**Films with (001) faces that contain nitrogen: minimum direct gap, ionisation energy and electron affinity**

Using PBE in Quantum ESPRESSO, I worked out the minimum direct gap, ionisation energy and electron affinity for 11 films with (001) faces that contain nitrogen, and these calculated values make up the table below.

```
crystal        crystal structure                     film  minimum direct gap (eV)  ionisation energy (eV)  electron affinity (eV)
Sc2InN3(001)                Immm                   14.5 Å                     0.40                   3.726                     3.3
LuN(001)               rock salt                    4.7 Å                     0.77                   3.001                     2.2
Sc2AlN3(001)                   –  13 Å, Sc at the surface                     0.18                   3.079                     2.9
MgTiN2(001)                 Pnma                    7.1 Å                     1.69                   4.365                     2.8
YSc4N5(001)                 I4/m                    4.6 Å                     0.60                   3.201                     2.6
Sc4InN5(001)                I4/m                    6.8 Å                     1.23                   3.943                     2.7
ScAlGaN3(001)                  –  13 Å, Ga at the surface                     0.43                   4.813                     4.4
YN(001)                rock salt                    9.8 Å                     0.28                   3.167                     2.9
YScAlN3(001)                   –   13 Å, Y at the surface                     0.18                   1.900                     1.7
Sc5PN4(001)                 I4/m                    4.8 Å                     0.55                   4.244                     3.7
ScAlInN3(001)                  –  13 Å, In at the surface                     0.52                   3.300                     2.9
```

Crystals whose electron affinity is larger mostly turn out to have a higher ionisation energy as well. Sc2InN3(001) goes against this. Its electron affinity is larger than that of MgTiN2(001) (3.3 eV against 2.8 eV), yet its ionisation energy is lower (3.726 eV against 4.365 eV). The electron affinity ranges from 1.7 eV for YScAlN3(001) up to 4.4 eV for ScAlGaN3(001). If the table is split into the 3 crystals that contain yttrium and the remainder, the mean electron affinity is 2.4 eV for the first group and 3.1 eV for the second.